Table of maximum gap near the Fermi level and distance to the site's neighbours for point defects in crystals that contain nitrogen

Listed below are 14 point defects in crystals that contain nitrogen with their maximum gap near the Fermi level and distance to the site's neighbours, all calculated with PBE using the unnamed code.

```
crystal      crystal structure                                                                defect  max. gap near the Fermi level (eV)  mean distance to neighbours (Å)
Y2ScInN4                 I-4m2                                            Ge-doped, cell of 32 atoms                                0.38                           2.3649
Sc3GaN4                   R-3m                                             C-doped, cell of 32 atoms                                0.42                           2.2059
Ti4SN4O                     Cm                                            Si-doped, cell of 30 atoms                                0.43                           2.2352
TaNb2N3                     Cm                                                                 25% W                                0.43                           2.2050
ScAlIn2N4                 P2/m     Cd-doped, −1% biaxial strain in the (001) plane, cell of 32 atoms                                0.71                           2.3354
InAlN2                    P3m1  Si-doped, +1.5% biaxial strain in the (0001) plane, cell of 36 atoms                                1.11                           1.8029
ZnSiN2                  Pna2_1                                            Bi-doped, cell of 32 atoms                                1.21                           2.1865
HfSi5N8                     Pm                                            Ce-doped, cell of 42 atoms                                1.51                           2.1625
YSc2Al2InN6                 P1                                                               5.56% C                                1.78                           2.1602
AlGa2N3                     R3                                            Ge-doped, cell of 48 atoms                                2.25                           1.9341
Si3Ge3N8                    Cc                                            In-doped, cell of 28 atoms                                2.79                           2.0684
TaAlN2O                     Cc                                            Ti-doped, cell of 30 atoms                                2.79                           1.9004
AlN                   wurtzite                                             C-doped, cell of 48 atoms                                3.26                           1.9696
Si2N2O                  Cmc2_1                                             C-doped, cell of 40 atoms                                3.47                           1.8175
```

The largest distance to the site's neighbours in the table belongs to Ge-doped Y2ScInN4, at 2.3649 Å, and the smallest to Si-doped InAlN2, at 1.8029 Å. The distance to the site's neighbours tends to fall as the maximum gap near the Fermi level rises across the table. In-doped Si3Ge3N8 has a larger maximum gap near the Fermi level than Si-doped InAlN2, 2.79 eV against 1.11 eV. Its distance to the site's neighbours is nevertheless larger, 2.0684 Å against 1.8029 Å. The mean distance to the site's neighbours is 2.2666 Å for the 4 crystals that contain scandium and 2.0282 Å for the others.